Defect formation energy and density of states near the Fermi level of point defects in crystals that contain germanium

I calculated the defect formation energy and density of states near the Fermi level of 10 point defects in crystals that contain germanium with PBE, using Quantum ESPRESSO, and the values are collected in the table below.

```
crystal     crystal structure                                                       defect  defect formation energy (eV)  DOS within 0.4 eV of the Fermi level (states/eV per atom)
Hf2Ge                  I4/mcm                                 Hf vacancy, cell of 23 atoms                          2.95                                                       0.67
Si4Ge6SnPb                 Pm                   Ge vacancy (site 6 of 6), cell of 23 atoms                          2.07                                                       0.24
CaRu2Ge2               I4/mmm                          Ca-on-Ru antisite, cell of 25 atoms                          1.91                                                       0.58
Ti2SiGe                  Pmmm            Ge-on-Ti antisite (site 2 of 2), cell of 32 atoms                          1.53                                                       0.64
Ti4Si3Ge                 Cmmm                   Ti vacancy (site 2 of 5), cell of 31 atoms                          1.40                                                       0.66
CaGa2GeTe              P6_3mc  Ge-on-Ga antisite (next to 1 Ga and 3 Te), cell of 30 atoms                          1.07                                                       0.15
Si2Ge3C3                 P3m1                   Si vacancy (site 2 of 2), cell of 31 atoms                         -0.09                                                       0.14
Ge3Sn                   P-4m2                            Li interstitial, cell of 33 atoms                         -0.21                                                       0.13
Si2GeC                  P-4m2                           C-on-Ge antisite, cell of 32 atoms                         -0.52                                                       0.16
Si5Ge2C3                  R3m                    C vacancy (site 3 of 3), cell of 29 atoms                         -1.33                                                       0.22
```

I get the highest defect formation energy for the Hf vacancy in Hf2Ge (2.95 eV) and the lowest defect formation energy for the C vacancy in Si5Ge2C3 (-1.33 eV). There is a loose tendency for crystals with a higher defect formation energy to have a higher density of states near the Fermi level too. Compare the Ge vacancy in Si4Ge6SnPb with the Ti vacancy in Ti4Si3Ge. The defect formation energy of the Ge vacancy in Si4Ge6SnPb is 2.07 eV, that of the Ti vacancy in Ti4Si3Ge 1.40 eV, but the density of states near the Fermi level of the Ge vacancy in Si4Ge6SnPb, 0.24 states/eV per atom, is lower than that of the Ti vacancy in Ti4Si3Ge, 0.66 states/eV per atom. A further case is the Si vacancy in Si2Ge3C3 compared with the C vacancy in Si5Ge2C3. With -0.09 eV against -1.33 eV, the Si vacancy in Si2Ge3C3 has a higher defect formation energy, though its density of states near the Fermi level is lower, at 0.14 states/eV per atom for the Si vacancy in Si2Ge3C3 and 0.22 states/eV per atom for the C vacancy in Si5Ge2C3. The 3 crystals that contain carbon have a mean defect formation energy of -0.65 eV. For the others it is 1.53 eV.